Computed band gap on the k-point mesh, lattice parameter c, volume per atom and formation energy for a set of crystals of space group P4_322

For 9 crystals of space group P4_322, the band gap on the k-point mesh, lattice parameter c, volume per atom and formation energy were calculated with PBE+U, using VASP, and are listed below. Zero stands for any gap under 0.1 eV.

```
crystal   gap on the k-point mesh (eV)  c (Å)  volume per atom (Å³)  formation energy (eV/atom)
LiTaMnO4                           3.5   8.64                  12.1                      -2.826
LiNbMnO4                           2.8   8.64                  12.1                      -2.666
LiTaCoO4                           3.0   8.48                  11.4                      -2.609
NaNbFeO4                           2.5   8.51                  12.8                      -2.420
NaNbNiO4                           3.0   8.73                  12.6                      -2.262
NbFeCuO4                           0.8   9.21                  13.2                      -2.038
LiCrBiO4                           0.9   8.69                  13.1                      -1.853
NaCrFeO4                           0.8   8.27                  11.2                      -1.844
VAgBiO4                            0.3   9.27                  14.9                      -1.601
```

Of all entries, VAgBiO4 has the largest volume per atom (14.9 Å³) and NaCrFeO4 the smallest volume per atom (11.2 Å³). Crystals with a larger volume per atom tend to have a larger lattice parameter c. Compared with LiTaMnO4, NaNbFeO4 has a larger volume per atom (12.8 Å³ against 12.1 Å³) but a lattice parameter c that is smaller (8.51 Å against 8.64 Å). This pair runs against the tendency.